This brief covers 11 crystals of space group P3m1. Their density, elastic constant C33 and elastic constant C13 were calculated with PET-MAD-S 1.6, run in UPET.

| crystal | density (g/cm³) | C33 (GPa) | C13 (GPa) |
|---|---|---|---|
| MgZn2CdS4 | 3.8 | 119 | 44 |
| ZrWN | 11.5 | 365 | 193 |
| YAl2Ga3N6 | 5.0 | 345 | 99 |
| Ga2In4Sb3As3 | 5.5 | 103 | 29 |
| Al3CuAg | 5.2 | 153 | 59 |
| YScAlN3 | 4.9 | 423 | 79 |
| Al2Ga2Sb3As | 4.8 | 119 | 25 |
| Sc2AlGa3N6 | 5.8 | 512 | 97 |
| TiNbSi | 5.4 | 212 | 112 |
| Al3B3PN5 | 3.2 | 325 | 12 |
| ZrHf3Nb2N6 | 10.8 | 327 | 174 |

ZrWN has the highest elastic constant C13 (193 GPa), while Al3B3PN5 has the lowest elastic constant C13 (12 GPa). The elastic constant C13 and the density broadly move together: crystals with a higher elastic constant C13 generally have a higher density. YAl2Ga3N6 and Ga2In4Sb3As3 run against this: YAl2Ga3N6 has the higher elastic constant C13 (99 GPa against 29 GPa), yet its density is lower, 5.0 g/cm³ against 5.5 g/cm³. Crystals that contain nitrogen (6 in the table) average 109 GPa in elastic constant C13, and the rest 54 GPa. Whether each of these crystals can actually be made is not settled by such calculations. Some are known only on paper.